Computed values for point defects in crystals that contain tin: change in volume per atom, distance to the site's neighbours and substitution energy

Listed here are 11 point defects in crystals that contain tin with their change in volume per atom, distance to the site's neighbours and substitution energy, all calculated with PET-OMAD-S using UPET 0.3.1.

| crystal | crystal structure | defect | change in volume (%) | mean distance to neighbours (Å) | substitution energy (eV) |
|---|---|---|---|---|---|
| KAu4Sn2 | I4/mcm | Na-doped, cell of 28 atoms | -1.000 | 3.31 | 0.181 |
| In2Ag9Sn | P2/m | Li-doped, cell of 24 atoms | -0.469 | 2.92 | -0.772 |
| Ti2Sn | P6_3/mmc | Al-doped, cell of 36 atoms | -0.689 | 2.85 | 0.297 |
| Si3Sn | C2/m | Bi-doped, cell of 32 atoms | 0.794 | 2.72 | 0.742 |
| Ge3Sn | P3m1 | As-doped, cell of 36 atoms | 0.332 | 2.61 | -0.079 |
| SiGeSn | P3m1 | Al-doped, cell of 24 atoms | -1.819 | 2.45 | -0.088 |
| SiGe2Sn | Pm | Ga-doped, cell of 24 atoms | 0.411 | 2.44 | -0.131 |
| SiGe4Sn | P3m1 | P-doped, cell of 24 atoms | -2.542 | 2.41 | 0.051 |
| Si3Ge2Sn | P3m1 | B-doped, cell of 24 atoms | -3.985 | 2.18 | 0.721 |
| Si3Ge4Sn | Cm | C-doped, cell of 32 atoms | -4.446 | 2.00 | 1.546 |
| Si3Ge2Sn2C3 | P3m1 | B-doped, cell of 30 atoms | 0.686 | 1.93 | -0.199 |

Judged from this table, distance to the site's neighbours and change in volume per atom are not related in any obvious manner. The distance to the site's neighbours of Ga-doped SiGe2Sn, 2.44 Å, is close to that of P-doped SiGe4Sn, 2.41 Å. Their changes in volume per atom, however, are 0.411 % and -2.542 %. The values of distance to the site's neighbours span the interval between B-doped Si3Ge2Sn2C3, with 1.93 Å, and Na-doped KAu4Sn2, with 3.31 Å.

The defects are neutral, and their energies are for atoms exchanged with the pure elements.